For 9 crystals of space group C2/m, the following table gives the net spin moment per atom, formation energy and mean nearest-neighbour distance as calculated with PBEsol in the unnamed code.

| crystal | net moment per atom (μB) | formation energy (eV/atom) | mean nearest-neighbour distance (Å) |
|---|---|---|---|
| FeHg13 | 0.183 | 0.10 | 2.8425 |
| Hf5MnAs4 | 0.145 | −0.86 | 2.6531 |
| Mn2NiIr | 0.000 | −0.07 | 2.5135 |
| Al2CoRh | 0.161 | −0.47 | 2.4932 |
| NbCo4Mo | 0.430 | 0.00 | 2.4898 |
| Al5FeCu4 | 0.074 | −0.22 | 2.4331 |
| BiFeO3 | 0.646 | −1.22 | 2.0147 |
| CrCo2Pd3O6 | 0.246 | −1.06 | 1.9213 |
| Li2V2MnFeO8 | 0.643 | −2.06 | 1.7901 |

The mean nearest-neighbour distance is largest for FeHg13, at 2.8425 Å, and smallest for Li2V2MnFeO8, at 1.7901 Å. Crystals with a higher formation energy tend to have a larger mean nearest-neighbour distance as well, though the relation is not strict. An exception is NbCo4Mo: its formation energy of 0.00 eV/atom is higher than that of Hf5MnAs4 (−0.86 eV/atom), while its mean nearest-neighbour distance of 2.4898 Å is smaller than that of Hf5MnAs4 (2.6531 Å).